## Computed data for crystals that contain antimony: volume per atom, minimum optical phonon frequency and maximum zone-centre phonon frequency without LO shift

Listed below are the volume per atom, minimum optical phonon frequency and maximum zone-centre phonon frequency without LO shift of 6 crystals that contain antimony. All values were calculated with PET-MAD-S 1.6 in UPET.

| crystal | structure | volume per atom (Å³) | min. optical phonon at Γ (cm⁻¹) | max. phonon at Γ, no LO shift (cm⁻¹) |
|---|---|---|---|---|
| Pb2SbI | P3m1 | 41.24 | 47 | 122.2 |
| GaSbAs2 | P-4m2 | 27.98 | 47 | 211.6 |
| CaSbBr | Fdd2 | 31.67 | −45 | 218.5 |
| AlIn4SbN6 | P3m1 | 15.11 | −39 | 747.8 |
| Ge3Sb4 | P31c | 31.40 | 23 | 224.1 |
| Al2In3Sb4N | R3m | 28.65 | −210 | 535.1 |

A higher maximum zone-centre phonon frequency without LO shift mostly goes with a lower minimum optical phonon frequency. Against this tendency, AlIn4SbN6 has a higher maximum zone-centre phonon frequency without LO shift than CaSbBr (747.8 cm⁻¹ and 218.5 cm⁻¹) and still a higher minimum optical phonon frequency (−39 cm⁻¹ and −45 cm⁻¹). Imaginary frequencies are listed as negative values. Their presence shows that the structure is unstable in the given form.